## Net spin moment per atom, work function and mean nearest-neighbour distance of films with (110) faces

Here we look at 13 films with (110) faces. For each of them the table gives the net spin moment per atom, work function and mean nearest-neighbour distance, calculated with PBE in the unnamed code.

```
crystal,crystal structure,film,net moment per atom (μB),work function (eV),mean nearest-neighbour distance (Å)
ScTaCo2(110),P4/mmm,6.5 Å,0.1,3.976,2.552
NiMoSi(110),–,"10 Å, Mo at the surface",0.3,4.761,2.378
CoCu3(110),Fm-3m,8.1 Å,0.4,4.678,2.466
NiPt(110),P4/mmm,9.6 Å,0.5,5.265,2.600
NaCr2S4(110),P2/m,9.0 Å,0.7,5.026,2.378
Co2CuAg(110),P4mm,5.7 Å,0.9,4.606,2.459
Fe3CoB2(110),Fmm2,5.4 Å,1.3,4.284,2.057
Mn2AlGa(110),Pmmm,10.9 Å,1.3,4.534,2.617
Co(110),fcc,10.0 Å,1.7,4.379,2.406
Fe5Ni4Pt(110),Pmmm,8.4 Å,1.7,4.914,2.481
Fe3CoNi2(110),Pmmm,8.2 Å,1.9,4.862,2.470
MnCo2Pd(110),P4mm,7.8 Å,1.9,4.482,2.451
FeCo(110),–,"8 Å, Fe at the surface",2.3,4.851,2.417
```

The mean nearest-neighbour distance ranges from 2.057 Å for Fe3CoB2(110) to 2.617 Å for Mn2AlGa(110). The mean nearest-neighbour distance and the work function seem to vary independently of each other in this table.